## Computed distance to the site's neighbours and change in volume per atom for aluminium-doped crystals that contain selenium

What follows are the calculated distance to the site's neighbours and change in volume per atom of 8 aluminium-doped crystals that contain selenium. The method was MACE-MPA-0, and the program was MACE 0.3.16.

```
crystal,crystal structure,defect,mean distance to neighbours (Å),change in volume (%)
In2Ni3Se2,R-3m,"Al-doped, cell of 28 atoms",2.4355,1.846
ZnCu2GeSe4,I-42m,"Al-doped, cell of 32 atoms",2.4215,-0.287
Zn5Se2S3,I-4m2,"Al-doped, cell of 50 atoms",2.2966,-0.293
ZnGa2Se4,I-4,"Al-doped, +3% biaxial strain in the (001) plane, cell of 35 atoms",2.4638,-0.309
Cu2GeSe3,Imm2,"Al-doped, cell of 30 atoms",2.4360,-0.373
MgPb2SeS2,Immm,"Al-doped, cell of 30 atoms",2.5837,-0.554
Cd2TeSe,R3m,"Al-doped, cell of 28 atoms",2.5419,-1.056
Cr2CdSe4,spinel,"Al-doped, cell of 28 atoms",2.4690,-2.169
```

In most cases, the crystals with the larger change in volume per atom show the smaller distance to the site's neighbours. Al-doped In2Ni3Se2 and Al-doped Zn5Se2S3 break the pattern. The change in volume per atom of Al-doped In2Ni3Se2, 1.846 %, is larger than the -0.293 % of Al-doped Zn5Se2S3. Even so, its distance to the site's neighbours is larger: 2.4355 Å against 2.2966 Å. The distance to the site's neighbours is largest for Al-doped MgPb2SeS2 (2.5837 Å) and smallest for Al-doped Zn5Se2S3 (2.2966 Å).